Band gap, ionisation energy and electron affinity for a set of films that contain oxygen

The table below lists the band gap, ionisation energy and electron affinity of 7 films that contain oxygen, as calculated with vdW-DF3-opt1 in Quantum ESPRESSO. Relaxation of the crystal structures was carried out in advance with HSE06.

```
crystal        crystal structure    film  band gap (eV)  ionisation energy (eV)  electron affinity (eV)
Bi2SO2(001)                 Pnnm   9.5 Å            0.5                    4.91                     4.4
Zn2GaNO2(100)             Cmc2_1  14.4 Å            1.3                    5.81                     4.5
Pb3O4(100)                  Pbam  17.0 Å            1.3                    6.22                     4.9
InBiO3(11-20)                R3c  11.7 Å            2.4                    6.33                     3.9
HfGeO4(101)               I4_1/a   8.8 Å            3.2                    6.35                     3.1
MgTiO3(11-20)                R3c   5.1 Å            3.4                    6.87                     3.4
TiO2(110)                   Pbcn  10.5 Å            2.7                    7.45                     4.8
```

The band gap is largest for MgTiO3(11-20), at 3.4 eV, and smallest for Bi2SO2(001), at 0.5 eV. A higher ionisation energy is, for the most part, accompanied by a larger band gap. TiO2(110) departs from this tendency. Its ionisation energy is higher than that of HfGeO4(101) (7.45 eV against 6.35 eV), yet its band gap is smaller (2.7 eV against 3.2 eV).